**Minimum optical phonon frequency, transverse speed of sound, mean nearest-neighbour distance and shear modulus of crystals of space group Cm: calculated values**

In the table that follows, 11 crystals of space group Cm are listed together with their minimum optical phonon frequency, transverse speed of sound, mean nearest-neighbour distance and shear modulus. These values were not measured but calculated, with GFN1-xTB in tblite 0.8.0.

| crystal | min. optical phonon at Γ (cm⁻¹) | transverse speed of sound (km/s) | mean nearest-neighbour distance (Å) | shear modulus (GPa) |
|---|---|---|---|---|
| AlGaInAs3 | 20 | 1.947 | 2.428 | 19.50 |
| Ga3InSbAs3 | 22 | 2.072 | 2.493 | 23.51 |
| Ga4SbAs5 | 30 | 2.212 | 2.493 | 26.58 |
| AlGa4As4P | 56 | 2.563 | 2.444 | 29.95 |
| Ga6SbAsP4 | 32 | 2.797 | 2.455 | 33.79 |
| Si5Ge3Sn2 | 39 | 2.925 | 2.454 | 34.98 |
| Al5GaAs3P3 | 50 | 3.168 | 2.391 | 33.38 |
| Si5Ge4SnC2 | 67 | 3.277 | 2.156 | 44.97 |
| Al3Ga2InP6 | 67 | 3.330 | 2.412 | 35.69 |
| Al8AsP7 | 80 | 3.864 | 2.398 | 36.67 |
| Si4PbC5 | 114 | 4.758 | 1.945 | 116.99 |

The values of the minimum optical phonon frequency spanned the range between AlGaInAs3, with 20 cm⁻¹, and Si4PbC5, with 114 cm⁻¹. As a tendency, the transverse speed of sound increased along with the minimum optical phonon frequency across the table.

An exception was found in AlGa4As4P and Si5Ge3Sn2. Although the minimum optical phonon frequency was higher for AlGa4As4P (56 cm⁻¹) than for Si5Ge3Sn2 (39 cm⁻¹), the transverse speed of sound of AlGa4As4P was lower: 2.563 km/s against 2.925 km/s. For the 7 crystals that contain gallium, the mean minimum optical phonon frequency was 40 cm⁻¹. For the rest of the table it was 75 cm⁻¹.

These calculations said nothing about whether all the crystals could actually be made, and several existed only on paper.